This page gathers band gaps for 8 crystals of space group Immm. None of these numbers are measured. They come from HSE06 calculations run in VASP. We did not relax the structures with the same method. They had already been relaxed with PBE. We list the mean atomic mass for reference. It is obtained from the formula alone.

```
crystal	band gap (eV)	mean atomic mass (u)
TiSi3O8	3.6	22
Rb2PtS2	2.4	86
Hf2GeSnO8	3.5	56
SrCa2F6	9.0	31
Ge3SnO8	2.7	39
Mg4CdO5	3.7	29
BaCa2F6	8.7	37
YIn2N3	1.2	60
```

Crystals with a larger band gap tend to have a lower mean atomic mass, though not in every case. An example that breaks the pattern: SrCa2F6 (band gap 9.0 eV, mean atomic mass 31 u) and TiSi3O8 (band gap 3.6 eV, mean atomic mass 22 u). Although the band gap of SrCa2F6 is larger, its mean atomic mass is higher.